### Crystals with the zinc-blende structure that contain sulfur and their calculated density, volume per atom and band gap

This table gives the density, volume per atom and band gap of 7 crystals with the zinc-blende structure that contain sulfur, as obtained from PBEsol calculations carried out in the unnamed plane-wave code. The column with the mean atomic mass contains no calculated values. These follow from the formula of each crystal.

| crystal | mean atomic mass (u) | density (g/cm³) | volume per atom (Å³) | band gap (eV) |
|---|---|---|---|---|
| MgS | 28.2 | 2.074 | 22.567 | 3.32 |
| BeS | 20.5 | 2.409 | 14.155 | 2.91 |
| ZnS | 48.7 | 4.211 | 19.211 | 2.09 |
| CdS | 72.2 | 4.856 | 24.700 | 1.01 |
| PbS | 119.6 | 5.673 | 35.017 | 0.63 |
| HgS | 116.3 | 7.616 | 25.362 | 0.00 |
| CuS | 47.8 | 4.721 | 16.812 | 0.00 |

Consider ZnS 2.09 eV, CdS 1.01 eV, HgS 0.00 eV. Here one element is exchanged for the one below it in the same group, and each exchange lowers the band gap. In most cases, a larger band gap goes together with a lower density. A comparison of PbS with CuS runs against this tendency: PbS has a larger band gap (0.63 eV against 0.00 eV), and yet its density, 5.673 g/cm³, is higher than the 4.721 g/cm³ of CuS.